For 8 crystals of two elements, the table gives the maximum zone-centre phonon frequency without LO shift, minimum direct gap, mean nearest-neighbour distance and electronic permittivity as calculated with RPBE+D3 in VASP 6.6.1.

```
crystal     structure  max. phonon at Γ, no LO shift (cm⁻¹)  minimum direct gap (eV)  mean nearest-neighbour distance (Å)  electronic relative permittivity
LiF         rock salt                                   250                      9.0                                 2.03                              1.99
AlP       zinc blende                                   434                      3.4                                 2.37                              7.96
Li2Se    antifluorite                                   346                      3.7                                 2.56                              4.32
LiCl        NiAs type                                   419                      6.4                                 2.58                              2.88
CdCl2            R-3m                                   213                      3.7                                 2.69                              3.32
LiBr        NiAs type                                   379                      5.1                                 2.76                              3.35
Li2Te    antifluorite                                   303                      3.4                                 2.79                              4.97
LiI         NiAs type                                   330                      4.4                                 3.00                              4.08
```

The highest electronic permittivity in the table belongs to AlP, the lowest electronic permittivity to LiF. The electronic permittivity and the minimum direct gap mostly move in opposite directions: crystals with a higher electronic permittivity usually show a smaller minimum direct gap. LiI and CdCl2 depart from this pattern. The electronic permittivity is higher for LiI (4.08) than for CdCl2 (3.32), yet the minimum direct gap of LiI, at 4.4 eV, is larger than the 3.7 eV found for CdCl2. The series LiCl 2.88, LiBr 3.35, LiI 4.08 replaces one element by the next one down its group, and each replacement raises the electronic permittivity.